For 18 crystals that contain aluminium we calculated the Fermi velocity, volume per atom and density of states near the Fermi level with PBEsol, using GPAW, and collected the results in the table below. The column with the mean atomic mass was not calculated. It is simply worked out from the chemical formula.

<table>
<tr><th>crystal</th><th>mean Fermi velocity (×10⁵ m/s)</th><th>volume per atom (Å³)</th><th>mean atomic mass (u)</th><th>DOS within 0.2 eV of the Fermi level (states/eV per atom)</th></tr>
<tr><td>TiAlCo (P3m1)</td><td>1.56</td><td>13.88</td><td>44.59</td><td>1.09</td></tr>
<tr><td>Cr2Al (I4/mmm)</td><td>2.72</td><td>12.25</td><td>43.66</td><td>0.86</td></tr>
<tr><td>TiAlCoCu (Pmm2)</td><td>3.15</td><td>12.83</td><td>49.33</td><td>0.75</td></tr>
<tr><td>AlCoAg2 (P3m1)</td><td>3.85</td><td>14.62</td><td>75.41</td><td>0.65</td></tr>
<tr><td>AlNi2W (Heusler)</td><td>3.91</td><td>12.54</td><td>82.05</td><td>0.65</td></tr>
<tr><td>AlW (Cmcm)</td><td>3.92</td><td>15.05</td><td>105.41</td><td>0.62</td></tr>
<tr><td>Al2Co (P-3m1)</td><td>4.58</td><td>13.38</td><td>37.63</td><td>0.61</td></tr>
<tr><td>Li2TiAl (Heusler)</td><td>3.34</td><td>14.60</td><td>22.18</td><td>0.58</td></tr>
<tr><td>Al2SbP (P4/mmm)</td><td>5.79</td><td>19.71</td><td>51.67</td><td>0.51</td></tr>
<tr><td>AlCuRh (P3m1)</td><td>5.53</td><td>13.33</td><td>64.48</td><td>0.46</td></tr>
<tr><td>AlPd2Ge (C222)</td><td>5.91</td><td>15.15</td><td>78.11</td><td>0.45</td></tr>
<tr><td>ZnAl2Pt (P-3m1)</td><td>8.38</td><td>17.31</td><td>78.61</td><td>0.45</td></tr>
<tr><td>AlGa (CsCl type)</td><td>16.16</td><td>17.35</td><td>48.35</td><td>0.40</td></tr>
<tr><td>AlGaCu (Pmmm)</td><td>10.35</td><td>16.04</td><td>53.42</td><td>0.33</td></tr>
<tr><td>Al2CuPt (P2/m)</td><td>7.44</td><td>14.00</td><td>78.15</td><td>0.32</td></tr>
<tr><td>Li2AlAg (F-43m)</td><td>9.99</td><td>15.24</td><td>37.18</td><td>0.32</td></tr>
<tr><td>Al3Ru (P4/mmm)</td><td>7.15</td><td>14.07</td><td>45.50</td><td>0.30</td></tr>
<tr><td>AlCu2Ag (Heusler)</td><td>12.53</td><td>13.53</td><td>65.49</td><td>0.26</td></tr>
</table>

The highest Fermi velocity here is that of AlGa, 16.16 ×10⁵ m/s, and the lowest is that of TiAlCo, 1.56 ×10⁵ m/s. Across the table, a higher Fermi velocity tends to go with a lower density of states near the Fermi level. AlGa and Al3Ru go against this tendency. AlGa has the higher Fermi velocity of the two (16.16 ×10⁵ m/s against 7.15 ×10⁵ m/s), yet its density of states near the Fermi level (0.40 states/eV per atom) is higher than that of Al3Ru (0.30 states/eV per atom).